Here are 10 crystals that contain gallium. The maximum zone-centre phonon frequency without LO shift, effective electron mass, minimum direct gap and formation energy in each row come from LDA calculations run in CP2K 2026.2.

```
crystal    structure  max. phonon at Γ, no LO shift (cm⁻¹)  electron mass (mₑ)  minimum direct gap (eV)  formation energy (eV/atom)
ScGaIn2O6         R3                                 636.6                0.29                    2.591                      −2.383
GaAl3N4        P-43m                                 716.5                0.40                    3.416                      −1.526
YGaN2          P-4m2                                 621.9                0.23                    1.852                      −1.125
YGaCu2S4         I-4                                 355.7                0.27                    1.399                      −1.019
GaInS2        P6_3mc                                 332.6                0.14                    0.887                      −0.670
Ga2CuPS2       I-4m2                                 385.6                0.10                    0.369                      −0.616
GaInSe2        P-3m1                                 272.2                0.07                    0.341                      −0.504
AlGa2As2P       P3m1                                 419.3                0.07                    1.046                      −0.420
AlGaInP3        P3m1                                 444.4                0.11                    1.016                      −0.399
Ga4Sb2AsP        I-4                                 349.8                0.03                    0.523                      −0.243
```

Crystals with a higher maximum zone-centre phonon frequency without LO shift mostly have a larger minimum direct gap too. Compare Ga2CuPS2 and GaInS2. The maximum zone-centre phonon frequency without LO shift of Ga2CuPS2 is higher, 385.6 cm⁻¹ against 332.6 cm⁻¹, but its minimum direct gap is smaller: 0.369 eV against 0.887 eV.

AlGaInP3 and YGaCu2S4 also break the tendency. AlGaInP3 has the higher maximum zone-centre phonon frequency without LO shift of the two, 444.4 cm⁻¹ against 355.7 cm⁻¹, while its minimum direct gap of 1.016 eV is smaller than the 1.399 eV of YGaCu2S4. The maximum zone-centre phonon frequency without LO shift ranges from 272.2 cm⁻¹ for GaInSe2 up to 716.5 cm⁻¹ for GaAl3N4. The 3 crystals that contain sulfur have a mean maximum zone-centre phonon frequency without LO shift of 358.0 cm⁻¹. The others average 494.4 cm⁻¹.